## Volume per atom and band gap across a set of crystals of three elements

We have now calculated the volume per atom and band gap for 6 crystals of three elements, using r2SCAN50 in VASP 6.6.1, and the results are collected in the table. Unlike the other columns, the mean atomic mass comes straight from the formula rather than from the calculations.

```
crystal	structure	volume per atom (Å³)	band gap (eV)	mean atomic mass (u)
ZnHg3Te4	P-43m	32.477	2.6	147
KTaO3	cubic perovskite	12.316	6.8	54
GaBN2	P-4m2	8.154	7.4	27
Hg3PbTe4	P-43m	37.199	2.1	165
LiTaO3	R3c	10.182	8.8	47
MgHg3Te4	P-43m	33.714	2.8	142
```

The volume per atom ranges from 8.154 Å³ for GaBN2 up to 37.199 Å³ for Hg3PbTe4. Where the volume per atom is larger, the mean atomic mass is usually higher too. Compare MgHg3Te4 with ZnHg3Te4. The volume per atom is larger for MgHg3Te4 (33.714 Å³ against 32.477 Å³), but the mean atomic mass of MgHg3Te4 is lower (142 u against 147 u). Averaged over the 3 crystals that contain tellurium, the volume per atom is 34.463 Å³. The other crystals average 10.217 Å³.